Below you'll find 6 carbon-doped crystals that contain selenium with their distance to the site's neighbours and change in volume per atom. These are calculated values. The method was r2SCAN, run in the unnamed plane-wave code.

| crystal | crystal structure | defect | mean distance to neighbours (Å) | change in volume (%) |
|---|---|---|---|---|
| Bi2SeO2 | I4/mmm | C-doped, cell of 25 atoms | 3.65 | 4.881 |
| GaCuSe2 | I-42d | C-doped, cell of 40 atoms | 1.94 | −2.830 |
| ZnSe | wurtzite | C-doped, cell of 36 atoms | 2.01 | −3.152 |
| HfSiSe | P4/nmm | C-doped, −1% biaxial strain in the (001) plane, cell of 48 atoms | 2.33 | −1.745 |
| CdSe | wurtzite | C-doped, cell of 36 atoms | 2.31 | −2.581 |
| Cu2ZnSnSe4 | I-42m | C-doped, cell of 32 atoms | 1.98 | −3.370 |

The change in volume per atom ranges from −3.370 % for C-doped Cu2ZnSnSe4 to 4.881 % for C-doped Bi2SeO2. Crystals with a larger distance to the site's neighbours mostly have a larger change in volume per atom as well. It is a tendency, not a strict rule. C-doped ZnSe and C-doped GaCuSe2 go against this. C-doped ZnSe has the larger distance to the site's neighbours, 2.01 Å against 1.94 Å. Yet its change in volume per atom is smaller, −3.152 % against −2.830 %.